# Minimum direct gap, electron affinity and ionisation energy of films with (11-20) faces

The table below lists the minimum direct gap, electron affinity and ionisation energy of 12 films with (11-20) faces, calculated with r2SCAN+D4 in the unnamed code. The crystal structures had been relaxed with r2SCAN before these calculations.

| crystal | crystal structure | film | minimum direct gap (eV) | electron affinity (eV) | ionisation energy (eV) |
|---|---|---|---|---|---|
| GaInBiAs(11-20) | R3m | 6.6 Å | 0.539 | 4.28 | 4.672 |
| GaInAs2(11-20) | R3m | 8.3 Å | 1.366 | 3.83 | 5.195 |
| MgS2(11-20) | R-3m | 15.9 Å | 1.541 | 3.93 | 5.328 |
| Cd3SeS2(11-20) | P-3m1 | 7.7 Å | 0.615 | 4.74 | 5.351 |
| HgZnTe2(11-20) | R3m | 4.4 Å | 2.012 | 3.53 | 5.445 |
| Al2In2P3N(11-20) | P3m1 | 9.6 Å | 1.124 | 4.33 | 5.452 |
| ZnHgTeSe(11-20) | P3m1 | 6.4 Å | 1.822 | 3.80 | 5.618 |
| ZnSe(11-20) | wurtzite | 8.1 Å | 2.687 | 3.45 | 6.135 |
| Zn2BeSe2S(11-20) | P3m1 | 5.7 Å | 2.765 | 3.62 | 6.173 |
| MgZnSe2(11-20) | P3m1 | 6.2 Å | 3.054 | 3.16 | 6.213 |
| Be4CdSe2S3(11-20) | R3m | 3.6 Å | 3.626 | 2.99 | 6.614 |
| CaSb2O6(11-20) | P-31m | 10.6 Å | 2.509 | 4.98 | 7.490 |

- On the whole, the minimum direct gap tended to be larger where the ionisation energy was higher.
- Cd3SeS2(11-20) and GaInAs2(11-20) went against the tendency. The ionisation energy was higher for Cd3SeS2(11-20) (5.351 eV) than for GaInAs2(11-20) (5.195 eV), while the minimum direct gap of Cd3SeS2(11-20) (0.615 eV) was smaller than that of GaInAs2(11-20) (1.366 eV).
- Another case that did not fit was Al2In2P3N(11-20) compared with MgS2(11-20). With 5.452 eV, Al2In2P3N(11-20) had the higher ionisation energy of the two (MgS2(11-20): 5.328 eV). Its minimum direct gap, however, was smaller, with 1.124 eV for Al2In2P3N(11-20) and 1.541 eV for MgS2(11-20).
- The ionisation energy ranged from 4.672 eV for GaInBiAs(11-20) to 7.490 eV for CaSb2O6(11-20).
- For the 3 crystals that contain indium, the mean ionisation energy came to 5.106 eV, compared with 6.041 eV for the others.